**Outward shift of the neighbours and maximum shift of a host atom calculated for point defects in crystals that contain zinc**

Calculated values of the outward shift of the neighbours and maximum shift of a host atom are reported for 12 point defects in crystals that contain zinc. LAMMPS 22 Jul 2025 was used throughout, with Stillinger-Weber as the method.

| crystal | crystal structure | defect | mean outward shift of neighbours (Å) | max. shift of a host atom (Å) |
|---|---|---|---|---|
| Zn3Hg2Te3S2 | R3m | S vacancy (next to 4 Hg), cell of 29 atoms | −0.304 | 1.3 |
| ZnHgS2 | P3m1 | Hg vacancy, cell of 35 atoms | −0.287 | 0.5 |
| ZnCdTeSe | R3m | Se-on-Te antisite, cell of 28 atoms | −0.127 | 0.1 |
| Zn3Cd2SeS4 | R3m | Zn-on-Cd antisite (site 2 of 2), cell of 30 atoms | −0.119 | 0.1 |
| Zn7HgTe2S6 | P3m1 | S vacancy (site 3 of 6), cell of 47 atoms | −0.073 | 0.1 |
| ZnTe | I-4m2 | Zn-on-Te antisite, +1.2% biaxial strain in the (001) plane, cell of 32 atoms | −0.068 | 0.1 |
| ZnS | P6_3mc | S vacancy (site 3 of 3), cell of 35 atoms | −0.060 | 0.1 |
| Zn2Cd3TeSe4 | Imm2 | Se vacancy (next to 3 Cd and 1 Zn), cell of 29 atoms | −0.017 | 0.1 |
| Zn3Se2S | P3m1 | Se-on-S antisite, cell of 24 atoms | 0.066 | 0.1 |
| Zn3HgTe4 | P3m1 | Hg-on-Zn antisite (site 1 of 3), cell of 32 atoms | 0.105 | 0.1 |
| Zn5TeSeS3 | R3m | Te-on-S antisite (site 2 of 3), cell of 30 atoms | 0.199 | 0.2 |
| Zn5CdTe3S3 | P3m1 | Te-on-S antisite (site 3 of 3), cell of 36 atoms | 0.208 | 0.2 |

No clear relation between the outward shift of the neighbours and the maximum shift of a host atom is apparent in this table. Of all entries, the Te-on-S antisite in Zn5CdTe3S3 shows the largest outward shift of the neighbours (0.208 Å) and the S vacancy in Zn3Hg2Te3S2 the smallest (−0.304 Å).